Below are 14 films that contain arsenic with their ionisation energy, electron affinity and minimum direct gap. All values come from HSEsol calculations run in VASP. The geometries used here were relaxed with PBE in a separate step.

```
crystal            crystal structure    film  ionisation energy (eV)  electron affinity (eV)  minimum direct gap (eV)
Al2AsP(11-20)                   P3m1   7.9 Å                    6.16                    3.69                     2.47
Al2SbAs(11-20)                  P3m1   4.2 Å                    5.94                    3.60                     2.45
AlGa2As3(100)                  I-4m2   4.1 Å                    5.88                    3.56                     2.32
In3SbAsP(11-20)                 P3m1   4.4 Å                    5.56                    3.53                     2.23
AlGaSbAs(11-20)                 P3m1   8.4 Å                    5.45                    3.88                     2.02
In2SbAs(100)                  Pmn2_1   4.5 Å                    5.44                    3.60                     1.98
AlAs(110)                zinc blende  10.1 Å                    5.84                    4.45                     1.91
B2SbAs(11-20)                   P3m1   3.6 Å                    5.77                    4.11                     1.83
Al2InAs3(010)                   Imm2  18.7 Å                    5.59                    4.13                     1.81
Ga2SbAs(11-20)                  P3m1   8.4 Å                    5.37                    3.74                     1.67
AlGa2Sb2As(11-20)               P3m1   8.6 Å                    5.26                    3.86                     1.49
InAs(110)                zinc blende   8.8 Å                    5.36                    3.99                     1.36
GaIn2SbAs2(11-20)               P3m1   8.8 Å                    5.26                    3.92                     1.35
GaAlAs2(11-20)                   R3m   6.1 Å                    5.66                    4.77                     1.07
```

There is a general tendency for the ionisation energy to be higher in crystals where the minimum direct gap is larger. In2SbAs(100) and GaAlAs2(11-20) break the pattern. In2SbAs(100) has the larger minimum direct gap, 1.98 eV to 1.07 eV, but its ionisation energy is lower, 5.44 eV to 5.66 eV. A further case is In3SbAsP(11-20) against AlAs(110): minimum direct gap of 2.23 eV for In3SbAsP(11-20) and 1.91 eV for AlAs(110), so In3SbAsP(11-20) has the larger minimum direct gap, whereas the ionisation energy of In3SbAsP(11-20) is lower (5.56 eV against 5.84 eV). Of all entries, Al2AsP(11-20) reaches the largest minimum direct gap with 2.47 eV, while GaAlAs2(11-20) stays at 1.07 eV, the smallest value listed.